Calculations with MACE-MPA-0 in MACE 0.3.16 were carried out for 20 crystals of space group C2 that contain oxygen, and the resulting volume per atom and density are collected in the table. Unlike the other columns, the mean atomic mass is taken from the formula rather than from the calculations.

\begin{tabular}{lrrr}
\hline
crystal & volume per atom (Å³) & mean atomic mass (u) & density (g/cm³) \\
\hline
SrCu2Pb3O6 & 15.4 & 78 & 8.4 \\
RbTlBi2O4 & 23.7 & 96 & 6.8 \\
Sr3Cu2PbO6 & 15.1 & 58 & 6.4 \\
In3Cu5O4 & 16.4 & 61 & 6.1 \\
LiTaNbAgO6 & 13.8 & 48 & 5.9 \\
Zr6NbGeO16 & 11.5 & 40 & 5.8 \\
La3Y3Nb2O14 & 14.4 & 50 & 5.7 \\
CdSi2PbO7 & 13.1 & 44 & 5.6 \\
CaZrNb2O8 & 12.3 & 37 & 5.0 \\
MgZn5O6 & 12.4 & 37 & 5.0 \\
CdSi2SnO7 & 12.4 & 36 & 4.9 \\
CdSi2GeO7 & 11.3 & 32 & 4.7 \\
Mg3ZnGe4O12 & 11.4 & 31 & 4.5 \\
YInSi2O7 & 12.9 & 34 & 4.3 \\
LiGaAs2O7 & 11.9 & 31 & 4.3 \\
FeCuP2O7 & 11.5 & 27 & 3.9 \\
Si2GeCO8 & 12.5 & 22 & 3.0 \\
Si4GeC3O16 & 11.9 & 20 & 2.8 \\
Ti2SiO6 & 17.3 & 24 & 2.3 \\
Si3SO8 & 14.4 & 20 & 2.3 \\
\hline
\end{tabular}

The series CdSi2GeO7 4.7 g/cm³, CdSi2SnO7 4.9 g/cm³, CdSi2PbO7 5.6 g/cm³ differs only in one element, taken from successive rows of the same group. The density rises steadily along it. On the whole, density increases along with mean atomic mass: where the mean atomic mass is higher, the density is usually higher too. Exceptions exist, such as YInSi2O7 compared with Mg3ZnGe4O12. The mean atomic mass of YInSi2O7 (34 u) is higher than that of Mg3ZnGe4O12 (31 u), but its density (4.3 g/cm³) is lower than 4.5 g/cm³. YInSi2O7 is the less dense of the two even though its atoms are heavier. This is explained by the room they take up: the volume per atom is 12.9 Å³ for YInSi2O7 against 11.4 Å³ for Mg3ZnGe4O12. Since density is mean atomic mass divided by volume per atom, the larger volume more than offsets the heavier atoms. The mean density is 6.8 g/cm³ for the 3 crystals that contain lead and 4.5 g/cm³ for all others in the table.